This table covers 7 films with (110) faces. For each, it gives the mean nearest-neighbour distance, band gap, surface energy and work function, calculated with r2SCAN+rVV10 in the unnamed plane-wave code.

```json
[
  {"crystal": "BeNi(110)", "crystal structure": "CsCl type", "film": "3.7 Å", "mean nearest-neighbour distance (Å)": 2.209, "band gap (eV)": 0.000, "surface energy (J/m²)": 2.83, "work function (eV)": 5.1},
  {"crystal": "Cu(110)", "crystal structure": "fcc", "film": "5.0 Å", "mean nearest-neighbour distance (Å)": 2.449, "band gap (eV)": 0.000, "surface energy (J/m²)": 2.13, "work function (eV)": 4.5},
  {"crystal": "ScAl2GaP4(110)", "crystal structure": "P4/mmm", "film": "10.3 Å", "mean nearest-neighbour distance (Å)": 2.475, "band gap (eV)": 0.000, "surface energy (J/m²)": 0.72, "work function (eV)": 4.8},
  {"crystal": "PbSe(110)", "crystal structure": "rock salt", "film": "6.6 Å", "mean nearest-neighbour distance (Å)": 2.999, "band gap (eV)": 0.000, "surface energy (J/m²)": 0.73, "work function (eV)": 4.4},
  {"crystal": "NiCu2(110)", "crystal structure": "fluorite", "film": "7.5 Å", "mean nearest-neighbour distance (Å)": 2.328, "band gap (eV)": 0.000, "surface energy (J/m²)": 1.71, "work function (eV)": 4.8},
  {"crystal": "NiSn(110)", "crystal structure": "Pnma", "film": "9.6 Å", "mean nearest-neighbour distance (Å)": 2.497, "band gap (eV)": 0.000, "surface energy (J/m²)": 1.67, "work function (eV)": 4.5},
  {"crystal": "YPtSb(110)", "crystal structure": "half-Heusler", "film": "9.2 Å", "mean nearest-neighbour distance (Å)": 2.749, "band gap (eV)": 0.000, "surface energy (J/m²)": 1.43, "work function (eV)": 3.6}
]
```

BeNi(110) has the highest surface energy, 2.83 J/m². ScAl2GaP4(110) has the lowest surface energy, 0.72 J/m². The mean nearest-neighbour distance largely runs against the surface energy. Crystals with a higher surface energy mostly show a smaller mean nearest-neighbour distance. An exception is YPtSb(110). Its surface energy of 1.43 J/m² is higher than the 0.72 J/m² of ScAl2GaP4(110). Its mean nearest-neighbour distance of 2.749 Å is larger than the 2.475 Å of ScAl2GaP4(110). The 3 crystals that contain nickel have a mean surface energy of 2.07 J/m². The others have a mean of 1.25 J/m².